Density of states near the Fermi level and work function across films that contain tantalum, computed values

Each of the 7 films that contain tantalum in the table was calculated with LDA in GPAW, and the columns give the density of states near the Fermi level and work function that came out. Before these calculations, the structures had already been relaxed with PBEsol.

\begin{tabular}{lrrrr}
\hline
crystal & crystal structure & film & DOS within 0.2 eV of the Fermi level (states/eV per atom) & work function (eV) \\
\hline
ZrTa2(100) & I4/mmm & 8.4 Å & 1.359 & 3.75 \\
TiTa2W3(100) & – & 10 Å, Ti at the surface & 1.230 & 4.00 \\
Ta2NbSi6(001) & C222 & 19.7 Å & 0.569 & 4.42 \\
Ta3Al2In(110) & – & 12 Å, In at the surface & 0.523 & 4.31 \\
Ta2AsP(010) & Imm2 & 10.2 Å & 0.498 & 4.93 \\
TaC(110) & zinc blende & 15.3 Å & 0.374 & 4.39 \\
TaSi2(11-20) & P6\_222 & 8.7 Å & 0.336 & 4.43 \\
\hline
\end{tabular}

Among these crystals, ZrTa2(100) has the smallest work function, 3.75 eV, while Ta2AsP(010) has the largest work function, 4.93 eV. Crystals with a larger work function tend to have a lower density of states near the Fermi level, though this is not a strict rule. The tendency does not hold for Ta2NbSi6(001) and Ta3Al2In(110). The work function of Ta2NbSi6(001) is larger, 4.42 eV compared with 4.31 eV, but its density of states near the Fermi level, 0.569 states/eV per atom, is higher than that of Ta3Al2In(110), 0.523 states/eV per atom.